The volume per atom and maximum atomic spin moment of 11 crystals that contain lead were calculated with PBE in VASP 6.6.1 and are gathered in the table that follows. Unlike the other columns, the mean atomic mass comes from the formula alone and not from the calculations.

```
crystal,structure,volume per atom (Å³),max. spin moment of an atom (μB),mean atomic mass (u)
Zr2V3Pb4,P6_3/mcm,21.5,2.11,129.34
K2NiPbAs2,Cmce,28.5,0.00,82.32
RuPbO4,Cmmm,13.0,1.36,62.04
BaRuSnPbO6,I-4,13.8,1.38,66.03
Rb3NiPb4,Pmmn,41.1,0.00,142.99
InCo4Pb4,Fmmm,19.2,0.55,131.04
InNi6Pb,Pmm2,13.3,0.00,84.27
EuPbTe2,R-3m,35.6,6.64,153.59
V4Mn3PbO12,Im-3,10.5,3.92,38.39
La3Mn4Pb4,I-42m,25.1,2.68,133.21
La12Co6Pb,Im-3,27.9,0.00,117.25
```

The mean atomic mass and the volume per atom move largely in step, and a larger volume per atom is found mostly among the crystals whose mean atomic mass is higher. Compare InCo4Pb4 with K2NiPbAs2. The former has the higher mean atomic mass, 131.04 u against 82.32 u, but its volume per atom is smaller, 19.2 Å³ against 28.5 Å³. PBE usually gives volumes slightly larger than measured, and so densities slightly too low.